We used VASP with r2SCAN to calculate the product of resistivity and mean free path and lattice parameter c of 6 crystals of space group Pmm2 that contain carbon. The table shows what came out.

\begin{tabular}{lrr}
\hline
crystal & resistivity × mean free path (×10⁻¹⁶ Ω m²) & c (Å) \\
\hline
VWSiC & 15.56 & 6.2721 \\
TaWSiC & 15.26 & 6.5516 \\
NbWSiC & 14.13 & 6.6155 \\
WMoSiC & 13.45 & 5.7478 \\
TiNbCN & 11.52 & 5.1756 \\
TaNbCN & 10.24 & 5.1828 \\
\hline
\end{tabular}

The product of resistivity and mean free path ranges from 10.24 ×10⁻¹⁶ Ω m² for TaNbCN up to 15.56 ×10⁻¹⁶ Ω m² for VWSiC. In general, the product of resistivity and mean free path and the lattice parameter c go up together, although not in every case. This does not hold for VWSiC and NbWSiC, though: the product of resistivity and mean free path of VWSiC is larger (15.56 ×10⁻¹⁶ Ω m² compared with 14.13 ×10⁻¹⁶ Ω m²), yet its lattice parameter c is smaller than that of NbWSiC (6.2721 Å compared with 6.6155 Å). In VWSiC 15.56 ×10⁻¹⁶ Ω m², NbWSiC 14.13 ×10⁻¹⁶ Ω m², TaWSiC 15.26 ×10⁻¹⁶ Ω m², only one element is replaced, each time by the one below it in the same group, yet the product of resistivity and mean free path shows no steady trend.